The following table gives calculated formation energy, density of states near the Fermi level and mean nearest-neighbour distance for 12 crystals that contain vanadium. The calculations used r2SCAN and were carried out in VASP 6.6.1. Unlike the other columns, the mean atomic mass needs no calculation, since the formula alone determines it.

```
crystal            formation energy (eV/atom)  DOS within 0.2 eV of the Fermi level (states/eV per atom)  mean atomic mass (u)  mean nearest-neighbour distance (Å)
V2FeW (Heusler)                         0.029                                                       0.41                    85                               2.5683
Sr2VInO6 (P4/mmm)                      -2.632                                                       0.08                    44                               2.0997
VWCS (R3m)                             -0.392                                                       0.70                    70                               2.1940
TaVW2 (Pmmm)                           -0.055                                                       0.90                   150                               2.7329
VRuCN (P6_3mc)                         -0.190                                                       0.64                    45                               1.9934
Nb2VCN2 (I4mm)                         -1.028                                                       0.45                    46                               2.1137
Nb3VCN3 (Pmm2)                         -1.040                                                       0.51                    48                               2.1285
VW2Si3 (Cm)                            -0.222                                                       0.46                    84                               2.4798
NbVO4 (I-4m2)                          -2.810                                                       0.34                    35                               1.9781
Ti3VSi4 (Pm)                           -0.693                                                       0.50                    38                               2.4550
TiTaV2Si4 (Pmm2)                       -0.326                                                       0.46                    55                               2.5522
V3Ir (Pm-3n)                           -0.572                                                       0.50                    86                               2.4509
```

Sorting by mean nearest-neighbour distance and by mean atomic mass gives broadly similar orders, since crystals with a larger mean nearest-neighbour distance tend to have a higher mean atomic mass. A counterexample: Ti3VSi4 (mean nearest-neighbour distance 2.4550 Å, mean atomic mass 38 u) and Nb2VCN2 (mean nearest-neighbour distance 2.1137 Å, mean atomic mass 46 u). The mean nearest-neighbour distance of Ti3VSi4 is larger, yet its mean atomic mass is lower. Ti3VSi4 and V3Ir have nearly the same mean nearest-neighbour distance (2.4550 Å and 2.4509 Å), but clearly different mean atomic mass: 38 u against 86 u. Of the crystals listed, TaVW2 has the largest mean nearest-neighbour distance (2.7329 Å) and NbVO4 has the smallest mean nearest-neighbour distance (1.9781 Å).